For 9 crystals that contain magnesium, the minimum direct gaps were calculated with LDA using Quantum ESPRESSO. The results are given in the table below. The geometries used here were taken from earlier relaxations with PBEsol. The mean atomic mass was not calculated but followed directly from the formula of each crystal.

| crystal | mean atomic mass (u) | minimum direct gap (eV) |
|---|---|---|
| MgO (P4_2/mnm) | 20.15 | 3.40 |
| MgZnCd2O4 (P3m1) | 47.31 | 0.30 |
| MgSc2Ga2CdO8 (Pm) | 35.29 | 2.52 |
| SrMgF4 (P4/mmm) | 31.32 | 5.69 |
| MgCdS2 (P3m1) | 50.21 | 1.74 |
| CaMgTi2O6 (Imm2) | 25.61 | 2.36 |
| MgCdSe2 (P3m1) | 73.66 | 1.14 |
| Mg3ScGaO6 (R3m) | 25.78 | 2.72 |
| MgZn3SeS3 (R3m) | 49.45 | 1.47 |

A tendency was seen for the minimum direct gap to be smaller in crystals with a higher mean atomic mass. For SrMgF4 and CaMgTi2O6, the relation was reversed: SrMgF4 had the higher mean atomic mass (31.32 u, compared with 25.61 u), yet its minimum direct gap (5.69 eV) was larger than that of CaMgTi2O6 (2.36 eV).